Calculations with PBEsol in Quantum ESPRESSO 7.5 give the volume per atom and effective electron mass listed below for 8 crystals that contain antimony.

```
crystal                volume per atom (Å³)  electron mass (mₑ)
CdSbO3 (R3)                            13.5               1.404
KSbF6 (P4_2/mcm)                       17.0               0.959
Li3Sb (P6_3/mmc)                       19.2               0.275
Rb2KAu3Sb2 (R-3m)                      31.3               0.269
Ca2SbBr (P-6m2)                        36.4               0.263
NaSrSb (half-Heusler)                  36.0               0.175
Cs3Sb (Fm-3m)                          45.8               0.161
AlSb (wurtzite)                        29.1               0.150
```

Crystals with a larger effective electron mass tend to have a smaller volume per atom. An exception is found in Ca2SbBr and AlSb: although the effective electron mass of Ca2SbBr is larger (0.263 mₑ against 0.150 mₑ), its volume per atom is larger than that of AlSb (36.4 Å³ against 29.1 Å³). Among these crystals, the effective electron mass of CdSbO3 is the largest, at 1.404 mₑ. That of AlSb is the smallest, at 0.150 mₑ.